**Computed mean nearest-neighbour distance and minimum direct gap for a set of crystals that contain oxygen**

This table contains 16 crystals that contain oxygen. For each, the mean nearest-neighbour distance and minimum direct gap were calculated with PW91 in SIESTA 5.4.2.

```json
[
  {"crystal": "SiO2", "structure": "P6_222", "mean nearest-neighbour distance (Å)": 1.632, "minimum direct gap (eV)": 5.691},
  {"crystal": "KTaO3", "structure": "Cmcm", "mean nearest-neighbour distance (Å)": 2.037, "minimum direct gap (eV)": 4.055},
  {"crystal": "LiGaO2", "structure": "R-3m", "mean nearest-neighbour distance (Å)": 2.071, "minimum direct gap (eV)": 3.760},
  {"crystal": "Lu2O3", "structure": "P-3m1", "mean nearest-neighbour distance (Å)": 2.238, "minimum direct gap (eV)": 3.695},
  {"crystal": "LaScO3", "structure": "I4/mcm", "mean nearest-neighbour distance (Å)": 2.159, "minimum direct gap (eV)": 3.307},
  {"crystal": "NaNbO3", "structure": "R3m", "mean nearest-neighbour distance (Å)": 2.039, "minimum direct gap (eV)": 3.188},
  {"crystal": "BaTiO3", "structure": "R3m", "mean nearest-neighbour distance (Å)": 2.063, "minimum direct gap (eV)": 2.931},
  {"crystal": "LaScO3", "structure": "cubic perovskite", "mean nearest-neighbour distance (Å)": 2.201, "minimum direct gap (eV)": 2.841},
  {"crystal": "ZrSnPb2O6", "structure": "R3m", "mean nearest-neighbour distance (Å)": 2.155, "minimum direct gap (eV)": 2.836},
  {"crystal": "MgZnO2", "structure": "R-3m", "mean nearest-neighbour distance (Å)": 2.139, "minimum direct gap (eV)": 2.756},
  {"crystal": "TaNbO5", "structure": "Pmc2_1", "mean nearest-neighbour distance (Å)": 1.867, "minimum direct gap (eV)": 2.581},
  {"crystal": "Ba2TiSnO6", "structure": "P4/mmm", "mean nearest-neighbour distance (Å)": 2.194, "minimum direct gap (eV)": 2.328},
  {"crystal": "SrTiO3", "structure": "cubic perovskite", "mean nearest-neighbour distance (Å)": 2.129, "minimum direct gap (eV)": 2.198},
  {"crystal": "SnO2", "structure": "P3_221", "mean nearest-neighbour distance (Å)": 2.003, "minimum direct gap (eV)": 1.640},
  {"crystal": "Ta2O5", "structure": "I4/mmm", "mean nearest-neighbour distance (Å)": 1.920, "minimum direct gap (eV)": 1.567},
  {"crystal": "TaVO5", "structure": "I4mm", "mean nearest-neighbour distance (Å)": 1.807, "minimum direct gap (eV)": 0.150}
]
```

Within this table, knowing the minimum direct gap of a crystal does not indicate its mean nearest-neighbour distance. Of all entries, Lu2O3 has the largest mean nearest-neighbour distance (2.238 Å) and SiO2 the smallest mean nearest-neighbour distance (1.632 Å).